## Crystals that contain chlorine: band gaps

Let us work through a set of 19 crystals that contain chlorine. Their band gaps were calculated with GPAW at the HSE06@PBE level and are listed below. Before these calculations, the crystal structures had been relaxed with PBEsol. The mean atomic mass is not a result of the calculations. It follows directly from the chemical formula.

```
crystal      structure  mean atomic mass (u)  band gap (eV)
Mg3H2Cl4        I4/mmm                    24            5.0
LaB2ClO4           P-1                    32            7.4
Na6ICl5           Cmmm                    37            5.7
CsClO3          P2_1/m                    43            7.2
K2PdCl4         P4/mmm                    47            3.1
NaAgCl2          P-3m1                    50            3.1
CsRbSCl6         F-43m                    51            3.0
K2AgSbCl6        Fm-3m                    52            2.1
KAgCl2              Cm                    54            3.5
CsRbLiInCl6      F-43m                    55            4.4
Na3I2Cl           C2/c                    60            4.6
CsKCl2            R-3m                    61            6.3
BaSrCl4         P4/mmm                    61            6.5
Cs2AlInCl6       Fm-3m                    62            3.5
NaInBrCl          P4mm                    63            2.8
Rb2PtCl6         Fm-3m                    64            3.3
Cs2TeCl6         Fm-3m                    67            3.4
CsRbCl2          P-3m1                    72            6.3
Cs3BrCl2         P-3m1                    92            5.8
```

If we sort by band gap, LaB2ClO4 comes out on top with 7.4 eV and K2AgSbCl6 ends up last with 2.1 eV. If we sort the crystals by band gap, the mean atomic mass values come out in no recognisable order.